Computed minimum optical phonon frequency, density, band gap and mean nearest-neighbour distance for crystals of space group I4_1/amd

We calculated the minimum optical phonon frequency, density, band gap and mean nearest-neighbour distance of 10 crystals of space group I4_1/amd with PBE, running the calculations in the unnamed plane-wave code. The table gathers the results.

```
crystal  min. optical phonon at Γ (cm⁻¹)  density (g/cm³)  band gap (eV)  mean nearest-neighbour distance (Å)
CaMnSe2                             61.4              4.6           0.90                                 2.80
Mn2AlO4                             97.5              4.5           0.00                                 1.87
HfTiO4                              94.7              6.5           3.56                                 1.86
MgWO4                               44.9              5.7           4.51                                 1.83
LuVO4                               99.2              6.1           2.90                                 1.81
SiO2                               331.7              3.8           5.78                                 1.77
SnSiO4                             132.9              5.3           1.96                                 1.72
LaPO4                              110.7              4.6           4.71                                 1.72
YPO4                               119.7              4.1           5.89                                 1.69
LuPO4                              122.7              6.3           5.83                                 1.68
```

A crystal with a larger band gap will, more often than not, have a smaller mean nearest-neighbour distance. MgWO4 and SnSiO4 run against this tendency. MgWO4 has the larger band gap of the two (4.51 eV and 1.96 eV), while its mean nearest-neighbour distance is larger (1.83 Å and 1.72 Å). The largest mean nearest-neighbour distance belongs to CaMnSe2 (2.80 Å), the smallest to LuPO4 (1.68 Å).

As a rule, band gaps from PBE come out smaller than the measured ones.